We ran PBE calculations in Quantum ESPRESSO for 16 crystals that contain iron. The table shows the resulting density of states near the Fermi level and maximum atomic spin moment.

```
crystal,structure,DOS within 0.2 eV of the Fermi level (states/eV per atom),max. spin moment of an atom (μB)
MnFeCoNi,P2/m,1.47,2.212
Sr2Fe2O5,P4/mmm,0.32,3.107
Li3Fe,Cu3Au type,1.30,2.994
Li2FeOsN6,R-3,0.55,1.295
Sr2Fe2S2OF2,I4/mmm,0.36,3.219
HfFe2PbO6,R32,0.57,2.906
MnFePdPt,P4mm,1.14,3.846
FeRuBi2O6,R3,0.67,3.523
MnFe2,Fmmm,1.14,2.261
FeNi4Pd2Pt,P4mm,1.22,3.042
FeCo3Ni4,P2/m,1.12,2.706
Fe3Cu5,Pmm2,0.65,2.689
FeSb2,Pnnm,0.81,1.153
Mn3GaFe3Ge,P4mm,0.74,2.218
FeCoPt,Imm2,1.11,2.873
LiFeNiPt,Pmmm,0.69,3.071
```

We find no clear link between maximum atomic spin moment and density of states near the Fermi level in this data.